This table contains 6 films that contain antimony together with their ionisation energy and electron affinity, each calculated with LDA as implemented in SIESTA. Prior to these calculations, the crystal structures were relaxed with r2SCAN.

| crystal | crystal structure | film | ionisation energy (eV) | electron affinity (eV) |
|---|---|---|---|---|
| Ga2InSb3(100) | I-4m2 | 6.6 Å | 4.6 | 4.577 |
| In2SbAs(11-20) | P3m1 | 8.9 Å | 5.0 | 4.090 |
| Sr2Ca2BiSbO(100) | I4mm | 4.8 Å | 2.8 | 1.770 |
| NaSbO3(100) | Pnma | 11.0 Å | 6.2 | 5.397 |
| CdSb(010) | Pbca | 4.1 Å | 4.6 | 3.661 |
| GaSb(10-10) | wurtzite | 14.9 Å | 4.5 | 4.083 |

Of the crystals in the table, NaSbO3(100) has the largest electron affinity (5.397 eV) and Sr2Ca2BiSbO(100) the smallest electron affinity (1.770 eV). A higher ionisation energy is mostly accompanied by a larger electron affinity in this table. Although the ionisation energy of In2SbAs(11-20) (5.0 eV) is higher than that of Ga2InSb3(100) (4.6 eV), the electron affinity of In2SbAs(11-20) (4.090 eV) is smaller than that of Ga2InSb3(100) (4.577 eV).